The table below lists the width of the top valence band and shortest interatomic distance of 12 crystals with the wurtzite structure, all calculated with r2SCAN in the unnamed plane-wave code.

| crystal | top valence band width (eV) | shortest distance (Å) |
|---|---|---|
| MgSe | 1.4 | 2.574 |
| SiC | 4.0 | 1.883 |
| CdS | 1.7 | 2.544 |
| ZnO | 1.8 | 1.970 |
| BP | 5.1 | 1.959 |
| BeO | 2.5 | 1.643 |
| InP | 2.4 | 2.556 |
| CdSe | 1.7 | 2.655 |
| SiGe | 3.6 | 2.396 |
| GaN | 2.9 | 1.946 |
| ZnS | 2.2 | 2.333 |
| AlN | 2.4 | 1.888 |

The shortest interatomic distance ranges from 1.643 Å for BeO up to 2.655 Å for CdSe. As a rough rule, crystals with a larger shortest interatomic distance here tend to have a smaller width of the top valence band, though not in every case.

For BP and BeO, the shortest interatomic distance is 1.959 Å and 1.643 Å, and the width of the top valence band is 5.1 eV and 2.5 eV. Here the crystal with the larger shortest interatomic distance has the larger width of the top valence band, against the tendency. SiGe and AlN are also an exception. The shortest interatomic distance of SiGe (2.396 Å) is larger than that of AlN (1.888 Å), and still the width of the top valence band of SiGe (3.6 eV) is larger than the 2.4 eV of AlN. The shortest interatomic distance hardly separates ZnO (1.970 Å) from BP (1.959 Å), but the width of the top valence band does: 1.8 eV for the first and 5.1 eV for the second.